## A look at minimum direct gap and electronic permittivity across crystals of two elements

We calculated minimum direct gap and electronic permittivity for 9 crystals of two elements with PBEsol+D3(BJ), using Quantum ESPRESSO, and put the results in the table below. The atomic positions and cells were relaxed with PBEsol first. Just to be clear, the mean atomic mass comes from the formula, not from the calculations.

\begin{tabular}{lrrrr}
\hline
crystal & structure & minimum direct gap (eV) & electronic relative permittivity & mean atomic mass (u) \\
\hline
AlP & zinc blende & 3.116 & 8.336 & 29 \\
ZnS & zinc blende & 2.075 & 6.091 & 49 \\
GaN & wurtzite & 1.923 & 5.896 & 42 \\
SiO2 & fluorite & 1.914 & 4.367 & 20 \\
Si3N4 & P6\_3/m & 4.380 & 4.311 & 20 \\
SiO2 & rutile & 5.350 & 3.482 & 20 \\
SiO2 & I4\_1/amd & 6.768 & 3.271 & 20 \\
SiO2 & P3\_221 & 6.023 & 2.489 & 20 \\
SiO2 & P3\_121 & 6.017 & 2.488 & 20 \\
\hline
\end{tabular}

Roughly speaking, crystals with a higher electronic permittivity tend to have a higher mean atomic mass too. One exception is AlP against ZnS: AlP has the higher electronic permittivity (8.336 versus 6.091), but its mean atomic mass is lower, 29 u versus 49 u. The highest electronic permittivity in the table belongs to AlP, at 8.336, and the lowest to SiO2 (P3_121), at 2.488.